### Calculated maximum atomic spin moment and maximum gap near the Fermi level of point defects in crystals that contain zirconium

The table below lists the maximum atomic spin moment and maximum gap near the Fermi level of 8 point defects in crystals that contain zirconium, as calculated with r2SCAN in VASP. The structures used here were relaxed beforehand with PBE.

<table>
<tr><th>crystal</th><th>crystal structure</th><th>defect</th><th>max. spin moment of an atom (μB)</th><th>max. gap near the Fermi level (eV)</th></tr>
<tr><td>ZrHfGe2O8</td><td>I-4</td><td>Ge vacancy (site 1 of 2), cell of 23 atoms</td><td>0.7</td><td>2.96</td></tr>
<tr><td>Zr3HfO8</td><td>I-42m</td><td>N-doped, cell of 24 atoms</td><td>0.5</td><td>2.62</td></tr>
<tr><td>Na3ZrF8</td><td>Cmcm</td><td>Zr-on-Na antisite (site 2 of 2), cell of 24 atoms</td><td>0.7</td><td>4.03</td></tr>
<tr><td>ZrO2</td><td>P2_1/c</td><td>25% Nb</td><td>0.7</td><td>2.99</td></tr>
<tr><td>ZrHf2TiO8</td><td>Pmm2</td><td>F-doped, cell of 24 atoms</td><td>0.8</td><td>3.60</td></tr>
<tr><td>ZrHf3O8</td><td>P-4m2</td><td>Hf vacancy (site 1 of 2), cell of 47 atoms</td><td>0.6</td><td>3.58</td></tr>
<tr><td>Ba2ZrHfO6</td><td>P4/mmm</td><td>P-doped, cell of 30 atoms</td><td>0.3</td><td>1.71</td></tr>
<tr><td>Zr3Hf3N4O6</td><td>Cm</td><td>12.5% C</td><td>0.3</td><td>1.98</td></tr>
</table>

The table shows a tendency for maximum atomic spin moment and maximum gap near the Fermi level to increase together, though not without exceptions. The Ge vacancy in ZrHfGe2O8 and the Hf vacancy in ZrHf3O8 form an exception: the larger maximum atomic spin moment belongs to the Ge vacancy in ZrHfGe2O8 (0.7 μB, compared with 0.6 μB), whereas its maximum gap near the Fermi level (2.96 eV) is smaller than that of the Hf vacancy in ZrHf3O8 (3.58 eV). At the upper end of the range, the Zr-on-Na antisite in Na3ZrF8 reaches a maximum gap near the Fermi level of 4.03 eV. At the lower end stands P-doped Ba2ZrHfO6, with 1.71 eV.